## Calculated maximum shift of a host atom and outward shift of the neighbours of arsenic vacancies in crystals that contain arsenic

Listed below are the maximum shift of a host atom and outward shift of the neighbours of 10 arsenic vacancies in crystals that contain arsenic. All values are calculated, with MACE-MPA-0+D3(BJ) as the method and MACE as the program.

```
crystal,crystal structure,defect,max. shift of a host atom (Å),mean outward shift of neighbours (Å)
Li3As,P6/mmm,"As vacancy, cell of 31 atoms",0.078,0.023
Si3As2O9,P6_3/m,"As vacancy, cell of 27 atoms",0.279,-0.207
In4AsPN2,I-42m,"As vacancy, cell of 31 atoms",0.387,-0.381
Al5AsP4,I-4,"As vacancy, cell of 39 atoms",0.401,-0.400
Mg6BiSbAs2,C2,"As vacancy (site 1 of 2), cell of 29 atoms",0.428,-0.193
AlInAs2,P-4m2,"As vacancy, +2.4% biaxial strain in the (001) plane, cell of 31 atoms",0.689,-0.438
Al2InSbAs2,Imm2,"As vacancy (next to 2 Al and 2 In), cell of 29 atoms",0.765,-0.464
Ga5SbAs4,R3m,"As vacancy (site 4 of 4), cell of 29 atoms",0.855,-0.473
BAsO4,I-4,"As vacancy, cell of 29 atoms",0.898,-0.448
In5Sb2As3,R3m,"As vacancy (site 3 of 3), cell of 29 atoms",1.328,-0.491
```

On the whole, outward shift of the neighbours and maximum shift of a host atom move in opposite directions across the table, although individual crystals depart from this. The comparison of the As vacancy in Mg6BiSbAs2 with the As vacancy in In4AsPN2 runs against this tendency. Although the outward shift of the neighbours of the As vacancy in Mg6BiSbAs2 is larger, at −0.193 Å compared with −0.381 Å, its maximum shift of a host atom of 0.428 Å is larger than the 0.387 Å of the As vacancy in In4AsPN2. The values of outward shift of the neighbours are bounded by those of the As vacancy in Li3As and the As vacancy in In5Sb2As3, at 0.023 Å and −0.491 Å respectively.